**Crystals that contain arsenic: minimum direct gaps**

The values in the table are not measured but calculated: minimum direct gaps for 10 crystals that contain arsenic, obtained with PBE0 in PySCF 2.15.1. The crystal structures used here had been relaxed beforehand with r2SCAN. Unlike the other columns, the mean atomic mass comes straight from the formula and not from the calculations.

```
crystal    structure  minimum direct gap (eV)  mean atomic mass (u)
Si3As4         P-43m                    1.722                 54.85
AlGaInAs3       P3m1                    1.471                 72.72
Al2SbAs          R3m                    1.753                 62.66
Al4SbAsP2      P-42m                    1.830                 45.82
Al3As2P        I-4m2                    3.299                 43.63
In4SbAsP2      P-42m                    0.955                 89.74
Ga3As2P        I-4m2                    2.217                 65.00
GaInAs2         P3m1                    1.002                 83.60
Ga4SbAsP2      P-42m                    1.572                 67.19
Ga3AlAs4        P3m1                    2.018                 66.98
```

Of the crystals in the table, Al3As2P has the largest minimum direct gap, 3.299 eV, and In4SbAsP2 the smallest, 0.955 eV. If we order the crystals by mean atomic mass, the minimum direct gap mostly falls along the list.

Not every pair follows this. Although Ga3AlAs4 has a higher mean atomic mass than Si3As4 (66.98 u against 54.85 u), its minimum direct gap is larger (2.018 eV against 1.722 eV). Going down the group, the minimum direct gap falls at each step: Al4SbAsP2 1.830 eV, Ga4SbAsP2 1.572 eV, In4SbAsP2 0.955 eV.